This table gives calculated values of the outward shift of the neighbours and maximum shift of a host atom for 16 germanium vacancies in crystals that contain germanium. All calculations were carried out with LDA in GPAW.

```
crystal     crystal structure                                                                              defect  mean outward shift of neighbours (Å)  max. shift of a host atom (Å)
Si11Ge                   P3m1                                                        Ge vacancy, cell of 47 atoms                                  −0.3                            0.4
Si4Ge3Sn                 Pmm2                                Ge vacancy (next to 2 Ge and 2 Sn), cell of 31 atoms                                  −0.5                            0.6
SiGe              zinc blende                                                        Ge vacancy, cell of 31 atoms                                  −0.3                            0.3
SiGe3Se4S4                 P1                                          Ge vacancy (site 1 of 3), cell of 35 atoms                                  −0.5                            1.6
GeSn                     P3m1                                          Ge vacancy (site 3 of 4), cell of 31 atoms                                  −0.4                            0.8
SiGe9                     R3m                                          Ge vacancy (site 2 of 9), cell of 29 atoms                                  −0.5                            0.5
Si3Ge2C                  P3m1                                          Ge vacancy (site 1 of 2), cell of 23 atoms                                  −0.5                            0.5
Si2Ge3C                  P3m1                                Ge vacancy (next to 3 Ge and 1 Si), cell of 23 atoms                                  −0.4                            0.4
SiGe3                    R-3m  Ge vacancy (site 2 of 3), +1% biaxial strain in the (0001) plane, cell of 31 atoms                                  −0.2                            0.4
Si2GeC                     Cm                                          Ge vacancy (site 3 of 3), cell of 35 atoms                                  −0.3                            0.5
Si5Ge                    C2/m                                                        Ge vacancy, cell of 23 atoms                                   0.1                            0.8
Si3Ge3N8                   R3                                                        Ge vacancy, cell of 27 atoms                                   0.0                            0.1
SiGe10Sn                   Pm                                        Ge vacancy (site 10 of 10), cell of 23 atoms                                  −0.5                            2.0
GeO2                 P4_2/mnm                                                        Ge vacancy, cell of 23 atoms                                   0.1                            0.1
Si5Ge3                   Amm2                                          Ge vacancy (site 2 of 2), cell of 31 atoms                                  −0.6                            2.1
Si3Ge4Sn                P-43m                                                        Ge vacancy, cell of 31 atoms                                  −0.4                            1.5
```

On the whole, the outward shift of the neighbours is smaller where the maximum shift of a host atom is larger. The Ge vacancy in Si5Ge and the Ge vacancy in Si2Ge3C go against this tendency. The maximum shift of a host atom is larger for the Ge vacancy in Si5Ge (0.8 Å) than for the Ge vacancy in Si2Ge3C (0.4 Å), whereas the outward shift of the neighbours of the Ge vacancy in Si5Ge, 0.1 Å, is larger than that of the Ge vacancy in Si2Ge3C, −0.4 Å. Comparing the Ge vacancy in Si3Ge4Sn with the Ge vacancy in SiGe9 gives another counter-example: the maximum shift of a host atom of the Ge vacancy in Si3Ge4Sn is 1.5 Å and that of the Ge vacancy in SiGe9 is 0.5 Å, so the Ge vacancy in Si3Ge4Sn has the larger maximum shift of a host atom, but its outward shift of the neighbours is larger, at −0.4 Å against −0.5 Å.